This exercise uses 10 crystals of two elements. Their product of resistivity and mean free path and volume per atom come from calculations with PBE in VASP.

| crystal | structure | resistivity × mean free path (×10⁻¹⁶ Ω m²) | volume per atom (Å³) |
|---|---|---|---|
| Ti2O | CdI2 type | 16.011 | 12.323 |
| ZrC | rock salt | 31.813 | 13.062 |
| LiRh | WC type | 7.382 | 13.389 |
| NiMo | CsCl type | 4.754 | 13.417 |
| Ni3S2 | R32 | 19.258 | 13.507 |
| TiOs | CsCl type | 19.818 | 14.796 |
| Li3Ga2 | R-3m | 15.361 | 15.232 |
| NbAu | CsCl type | 9.012 | 18.157 |
| ZrHf3 | Imm2 | 14.707 | 22.682 |
| In2Cd | antifluorite | 11.004 | 28.663 |

The volume per atom and the product of resistivity and mean free path show no clear relation in this table. The volume per atom ranges from 12.323 Å³ for Ti2O to 28.663 Å³ for In2Cd. A similar volume per atom does not mean a similar product of resistivity and mean free path. LiRh and Ni3S2 show this. Their volume per atom values are 13.389 Å³ and 13.507 Å³. Their product of resistivity and mean free path values are 7.382 ×10⁻¹⁶ Ω m² and 19.258 ×10⁻¹⁶ Ω m².